For 10 crystals that contain hydrogen we calculated the Young's modulus, band gap and maximum zone-centre phonon frequency without LO shift with PBEsol, using the unnamed code, and the results are collected in the following table.

```
crystal      structure  Young's modulus (GPa)  band gap (eV)  max. phonon at Γ, no LO shift (cm⁻¹)
Cu2HIO            Pnma                     31          0.546                                  3484
Na2H6SeSO10         P1                     31          4.037                                  3406
ZnH4SeN2          P2_1                     34          2.430                                  3313
MgCuH3F           Amm2                     39          0.000                                  1430
Th2InH4         I4/mcm                    164          0.000                                  1281
Li4PH           I4_1/a                     37          1.088                                   918
Ca2AsH          P4/mmm                     81          0.000                                   864
Mg2AsH          P4/mmm                    100          0.000                                   861
LiH          rock salt                     96          2.727                                   622
NaH          rock salt                     48          3.606                                   520
```

Crystals with a higher Young's modulus mostly have a lower maximum zone-centre phonon frequency without LO shift. Th2InH4 and NaH go against this. Although Th2InH4 has the higher Young's modulus of the two, 164 GPa against 48 GPa, its maximum zone-centre phonon frequency without LO shift is higher, 1281 cm⁻¹ against 520 cm⁻¹.